**Computed values for crystals that contain nitrogen: effective electron mass and minimum direct gap**

Below you'll find effective electron mass and minimum direct gap of 11 crystals that contain nitrogen, as calculated with r2SCAN in VASP 6.6.1. All structures had already been relaxed with PBEsol. The calculations here used those structures. Do not count the mean atomic mass among the results. You can work it out from the formula.

```
crystal           mean atomic mass (u)  electron mass (mₑ)  minimum direct gap (eV)
Sc5GaN6 (P-6m2)                  31.55                0.55                     1.95
Al2GaIn2N5 (R3m)                 42.34                0.16                     1.14
Ta3B3N8 (P-6)                    49.10                1.04                     2.01
YSc3InN5 (R3m)                   40.86                0.40                     1.69
ZnAl2SnN4 (Pm)                   36.76                0.20                     1.22
Sc2GaBN4 (Pm)                    28.31                0.83                     2.24
Zr3Si3N8 (P-6)                   33.57                0.48                     2.53
Si5PbN8 (Pm)                     32.83                0.57                     2.07
Ag5S4NCl2 (Amm2)                 62.71                0.32                     1.00
YSc2InN4 (R-3m)                  43.71                0.42                     1.97
YInN2 (P-4m2)                    57.94                0.23                     1.86
```

Which crystal has the largest minimum direct gap? It is Zr3Si3N8, at 2.53 eV. The smallest belongs to Ag5S4NCl2, at 1.00 eV. Now compare minimum direct gap and effective electron mass. Crystals with a larger minimum direct gap mostly have a larger effective electron mass as well. This is a tendency, not a strict rule. Not every pair follows the trend. For Zr3Si3N8 the minimum direct gap is 2.53 eV and the effective electron mass is 0.48 mₑ. For Ta3B3N8 they are 2.01 eV and 1.04 mₑ. So Zr3Si3N8 has the larger minimum direct gap, but its effective electron mass is smaller.